## Band gaps for a set of crystals of space group I-4

Below are band gaps for 11 crystals of space group I-4, as obtained from calculations with PBEsol in Quantum ESPRESSO. Relaxation of the structures had been done separately with PBE. Mean atomic mass is given for reference and is fixed by the formula of each crystal.

```
crystal     band gap (eV)  mean atomic mass (u)
ZnSi2GeP4            0.00                  39.8
Cu2ZnSnSe4           0.00                  78.4
ZnCu2SiSe4           0.45                  67.1
GaInAg2S4            0.50                  66.1
GeSnSe4              1.33                  84.5
ZrSi4GeN8            2.24                  27.7
ZrHfTi2O8            3.15                  41.1
Si5GeN8              3.46                  23.2
Zr2SiGeO8            3.93                  34.3
SiO2                 5.67                  20.0
NaLiB2O4             6.59                  14.4
```

Crystals with a higher mean atomic mass tend to have a smaller band gap. Compared with ZnSi2GeP4, GeSnSe4 has a higher mean atomic mass (84.5 u against 39.8 u) but a larger band gap (1.33 eV against 0.00 eV), contrary to the tendency.